Table of elastic constant C44, Debye temperature and mean nearest-neighbour distance for crystals of space group P3m1

The table lists the elastic constant C44, Debye temperature and mean nearest-neighbour distance of 9 crystals of space group P3m1, as calculated with PET-OMat-S in UPET.

```
crystal      C44 (GPa)  elastic Debye temperature (K)  mean nearest-neighbour distance (Å)
InAu2SnSb         7.44                          70.14                                 2.85
CuAg2Ir3         41.41                         285.50                                 2.71
NiRhRu2          92.86                         451.68                                 2.58
Co3NiCu8Ag4      37.78                         316.02                                 2.56
Co2NiPt          67.64                         388.69                                 2.49
Zn6Se5S          23.56                         275.84                                 2.45
In8P3N5          31.94                         309.55                                 2.29
YInN2            42.78                         336.29                                 2.21
EuSnN2           16.85                         212.88                                 2.17
```

Crystals with a higher Debye temperature tend to have a higher elastic constant C44 as well. An exception is found for Co3NiCu8Ag4 and CuAg2Ir3: the Debye temperature of Co3NiCu8Ag4 is higher (316.02 K against 285.50 K), yet its elastic constant C44 is lower (37.78 GPa against 41.41 GPa).